The table lists distance to the site's neighbours and change in volume per atom for 13 bismuth-doped crystals. We compute every value with MACE-MPA-0, running MACE 0.3.16.

| crystal | crystal structure | defect | mean distance to neighbours (Å) | change in volume (%) |
|---|---|---|---|---|
| Ti2NbN3 | I4/mmm | Bi-doped, cell of 30 atoms | 2.32 | 4.329 |
| SnC | P6_3mc | Bi-doped, cell of 32 atoms | 2.32 | 1.518 |
| Hg2SeS | P3m1 | Bi-doped, cell of 32 atoms | 2.86 | 2.261 |
| ZnS | wurtzite | Bi-doped, cell of 36 atoms | 2.70 | 2.601 |
| InGaZnO4 | R3m | Bi-doped, cell of 28 atoms | 2.29 | 4.662 |
| Ge7Sn | P3m1 | Bi-doped, cell of 32 atoms | 2.71 | 0.768 |
| SnSe | rock salt | Bi-doped, cell of 32 atoms | 3.01 | 0.656 |
| ZnSnAs2 | I-42d | Bi-doped, cell of 32 atoms | 2.79 | 0.970 |
| HgSe | zinc blende | Bi-doped, cell of 32 atoms | 2.86 | 1.456 |
| Ga2CuAsSe2 | I-4m2 | Bi-doped, cell of 30 atoms | 2.69 | 2.165 |
| Si3GeSn2N8 | Pm | Bi-doped, cell of 28 atoms | 2.14 | 7.024 |
| PdTe | NiAs type | Bi-doped, cell of 32 atoms | 2.90 | 0.090 |
| Cu2ZnSnS4 | I-4 | Bi-doped, cell of 32 atoms | 2.70 | 2.751 |

Change in volume per atom and distance to the site's neighbours tend to pull in opposite directions here: a larger change in volume per atom usually comes with a smaller distance to the site's neighbours. Bi-doped ZnS breaks this: its change in volume per atom is 2.601 % against 1.518 % for Bi-doped SnC, so it has the larger change in volume per atom, yet its distance to the site's neighbours of 2.70 Å is larger than the 2.32 Å of Bi-doped SnC.